## Calculated density and elastic constant C11 of crystals of two elements

This table covers 7 crystals of two elements. For each crystal it gives the density and elastic constant C11. The values come from calculations with EAM, run in LAMMPS.

```
crystal  structure  density (g/cm³)  C11 (GPa)
MgAg     CsCl type              5.6      72.97
TiMo3         R-3m              8.7     349.53
Co5Pd          R32              9.4     253.51
Al5Ni         R-3c              3.7     148.16
Fe5Cu3        R-3m              8.2     207.55
FePt5        P-3m1             19.9     377.53
PdPt3         R-3m             19.3     373.82
```

Crystals with a higher elastic constant C11 mostly have a higher density as well. Compare TiMo3 with Co5Pd. The elastic constant C11 is higher for TiMo3 (349.53 GPa against 253.51 GPa). The density is lower for TiMo3 (8.7 g/cm³ against 9.4 g/cm³). This runs against the tendency. The highest density belongs to FePt5. The lowest density belongs to Al5Ni.